Computed formation energy, mean nearest-neighbour distance and minimum direct gap of crystals of space group P-3m1

For 15 crystals of space group P-3m1, the formation energy, mean nearest-neighbour distance and minimum direct gap were computed with LDA in SIESTA. The table shows them.

```
crystal,formation energy (eV/atom),mean nearest-neighbour distance (Å),minimum direct gap (eV)
MgAl2H8,-0.1370,1.651,4.42
BSbN2,0.1479,1.842,2.13
BaMg2P2,-1.0099,2.735,1.67
SrMg2As2,-1.0563,2.754,1.61
Sc2SeS2,-1.6382,2.425,1.39
ZrSn2S6,-0.9528,2.569,1.27
ScAlN2,-2.1623,2.109,1.24
ScInN2,-1.3948,2.255,1.06
BaCd2P2,-0.6449,2.730,0.86
YIn5N6,-0.5507,2.331,0.60
SrZn2As2,-0.6531,2.624,0.48
W2MoO9,-2.4215,1.890,0.38
SiGe3,0.0166,2.401,0.25
Pb3SeS2,-0.6690,2.961,0.22
Sr2CaBi2,-0.9600,3.284,0.21
```

The formation energy ranges from -2.4215 eV/atom for W2MoO9 to 0.1479 eV/atom for BSbN2. In this table the formation energy and the mean nearest-neighbour distance show no clear relation. For ZrSn2S6 and Sr2CaBi2, the formation energy hardly differs (-0.9528 eV/atom, -0.9600 eV/atom), while the mean nearest-neighbour distance does (2.569 Å, 3.284 Å). The mean formation energy is -1.7318 eV/atom for the 3 crystals that contain scandium and -0.7409 eV/atom for the remainder.